**Crystals that contain aluminium compared by density, volume per atom and band gap**

Calculations with PBE+D3 in VASP 6.6.1 gave the density, volume per atom and band gap of the 9 crystals that contain aluminium in this table. The formula alone fixes the mean atomic mass, so it is not a result of the calculations.

| crystal | density (g/cm³) | mean atomic mass (u) | volume per atom (Å³) | band gap (eV) |
|---|---|---|---|---|
| Al6PN5 (P3m1) | 3.09 | 22 | 11.78 | 0.00 |
| AlIn3N4 (Pm-3m) | 7.49 | 53 | 11.85 | 0.48 |
| AlBP2 (P-4m2) | 2.63 | 25 | 15.77 | 0.66 |
| AlB3P4 (P-6m2) | 2.04 | 23 | 18.64 | 0.21 |
| Al4AsPS3 (P-6m2) | 2.97 | 34 | 19.23 | 0.00 |
| Al4As2S3 (P-6m2) | 3.32 | 39 | 19.65 | 0.00 |
| AlInGe (P6_3/mmc) | 5.20 | 71 | 22.83 | 0.00 |
| LiAlPI (P6_3mc) | 3.04 | 48 | 26.22 | 0.00 |
| AlIn2SbAs2 (Imm2) | 5.04 | 88 | 29.00 | 0.00 |

As a tendency, the density is higher where the mean atomic mass is higher. AlBP2 breaks this tendency: its mean atomic mass is higher than that of Al6PN5 (25 u against 22 u), yet its density is lower (2.63 g/cm³ against 3.09 g/cm³).

Why is AlBP2 less dense than Al6PN5 despite its heavier atoms? Each atom takes up more room, 15.77 Å³ against 11.78 Å³, and density is mean atomic mass divided by volume per atom. Those that contain indium, 3 in all, average 5.91 g/cm³ in density. The remaining crystals average 2.85 g/cm³.

Such calculations leave open whether every crystal here can be made. Some exist only on paper.